### Mean nearest-neighbour distance, lattice parameter c and bulk modulus of crystals of space group R-3m

For this exercise I calculated the mean nearest-neighbour distance, lattice parameter c and bulk modulus of 8 crystals of space group R-3m with r2SCAN+D3(BJ)-ATM, running the unnamed code, and collected the results in the table below.

```
crystal,mean nearest-neighbour distance (Å),c (Å),bulk modulus (GPa)
Ge3Sn3N8,1.9694,14.9114,214
Mg3ZnSn2O8,1.9981,14.7976,165
MgZn3Sn2O8,2.0029,14.9170,173
GaS,2.3301,23.3686,34
ZnCl2,2.4564,17.5984,26
MgCl2,2.4991,17.6130,23
Ge3Sn3As8,2.5570,18.7156,64
CdCl2,2.6410,17.6072,21
```

- No crystal in the table has a bulk modulus above that of Ge3Sn3N8 (214 GPa) or below that of CdCl2 (21 GPa).
- On the whole, mean nearest-neighbour distance falls as bulk modulus rises in this table, though not in every case.
- There are exceptions, such as Ge3Sn3As8 and ZnCl2: Ge3Sn3As8 has the higher bulk modulus (64 GPa against 26 GPa), yet its mean nearest-neighbour distance is larger (2.5570 Å against 2.4564 Å).
- Among the 4 crystals that contain tin, the bulk modulus averages 154 GPa. The remaining crystals average 26 GPa.